Calculated maximum gap near the Fermi level and substitution energy for point defects in crystals that contain oxygen

Listed below are the maximum gap near the Fermi level and substitution energy of 10 point defects in crystals that contain oxygen. The values were calculated with VASP at the LDA level.

| crystal | crystal structure | defect | max. gap near the Fermi level (eV) | substitution energy (eV) |
|---|---|---|---|---|
| SnO2 | P4_2/mnm | Te-doped, cell of 24 atoms | 0.87 | 2.8 |
| PbO | P6_3mc | Bi-doped, cell of 32 atoms | 1.23 | 0.9 |
| MgZn3O4 | P3m1 | Bi-doped, cell of 32 atoms | 1.36 | 5.8 |
| InGaZnO4 | R3m | Si-doped, cell of 28 atoms | 1.37 | -1.0 |
| MgZn5O6 | R3 | Li-doped, cell of 48 atoms | 1.41 | 0.6 |
| BaZrO3 | cubic perovskite | In-doped, cell of 35 atoms | 1.74 | 5.7 |
| Rb3TaO8 | I-42m | N-doped, cell of 24 atoms | 1.75 | 3.0 |
| GeO2 | P4_2/mnm | B-doped, cell of 24 atoms | 2.20 | 2.3 |
| ScAlGaInO6 | R3 | Si-doped, cell of 40 atoms | 3.09 | 2.7 |
| Mg2SiGeO6 | R3 | Cu-doped, cell of 40 atoms | 3.28 | 5.5 |

The maximum gaps near the Fermi level are not ordered in any evident manner by the substitution energies. The defect energies are calculated for neutral defects, with atoms exchanged with the pure elements.